**Minimum direct gap, ionisation energy and electron affinity calculated for films with (100) faces**

The table lists the minimum direct gap, ionisation energy and electron affinity of 8 films with (100) faces, as calculated with revTPSS in VASP 6.6.1. The crystal structures were relaxed beforehand with r2SCAN.

```
crystal,crystal structure,film,minimum direct gap (eV),ionisation energy (eV),electron affinity (eV)
ZrO2(100),P4_2/nmc,9.0 Å,3.22,5.08,1.9
CsCSN(100),Pnma,15.9 Å,4.59,5.57,1.0
SnO2(100),rutile,12.1 Å,1.69,8.03,6.3
Al2O3(100),C2/m,11.5 Å,4.77,6.89,2.3
AlGa2Sb2As(100),Imm2,8.6 Å,0.56,4.70,4.1
Al4GaSb5(100),Imm2,8.7 Å,0.79,4.86,4.1
Pb5SeS4(100),C2/m,6.2 Å,0.87,4.67,3.9
SiO2(100),rutile,8.4 Å,4.99,8.65,3.7
```

Where the ionisation energy is higher, the minimum direct gap is, as a rule, larger too. An exception is formed by SnO2(100) and CsCSN(100): the ionisation energy of SnO2(100) (8.03 eV) is higher than that of CsCSN(100) (5.57 eV), yet its minimum direct gap (1.69 eV) is smaller than that of CsCSN(100) (4.59 eV).